# Computed band gap, mean nearest-neighbour distance and surface energy of selected films with (010) faces

This table covers 13 films with (010) faces. For each of them it gives the band gap, mean nearest-neighbour distance and surface energy. The values come from r2SCAN calculations run in VASP 6.6.1.

| crystal | crystal structure | film | band gap (eV) | mean nearest-neighbour distance (Å) | surface energy (J/m²) |
|---|---|---|---|---|---|
| Sn2Pb3S5(010) | C2/m | 5.8 Å | 1.850 | 2.603 | 0.1 |
| Ag2S(010) | Cmcm | 10.4 Å | 1.721 | 2.415 | 0.3 |
| PbTe(010) | NiAs type | 11.6 Å | 0.664 | 3.175 | 0.3 |
| CuAgS(010) | Pnma | 5.9 Å | 1.753 | 2.248 | 0.3 |
| Cu2SiSeS2(010) | Imm2 | 11.0 Å | 0.632 | 2.180 | 0.4 |
| AlIn2Sb2As(010) | Imm2 | 13.2 Å | 0.796 | 2.636 | 0.5 |
| LaAu(010) | Cmcm | 22.7 Å | 0.000 | 3.146 | 0.8 |
| HfTiO4(010) | P2_12_12 | 10.1 Å | 3.224 | 1.895 | 1.4 |
| NiPtSiGe(010) | P2_1/m | 7.1 Å | 0.000 | 2.310 | 1.6 |
| PdPtSi2(010) | Pmn2_1 | 5.5 Å | 0.000 | 2.396 | 1.6 |
| AlGaIn4N6(010) | Cm | 5.1 Å | 0.549 | 1.982 | 1.7 |
| WMoSi3Ge(010) | Amm2 | 6.8 Å | 0.000 | 2.538 | 2.2 |
| HfTiN(010) | Cmmm | 7.5 Å | 0.000 | 2.121 | 2.8 |

- Crystals with a higher surface energy mostly have a smaller band gap.
- An exception appears with HfTiO4(010) and PbTe(010). With 1.4 J/m², HfTiO4(010) has the higher surface energy, while PbTe(010) has 0.3 J/m². The band gap of HfTiO4(010), 3.224 eV, is larger than the 0.664 eV of PbTe(010).
- The mean band gap is 0.158 eV for the 4 crystals that contain silicon. For the rest it is 1.173 eV.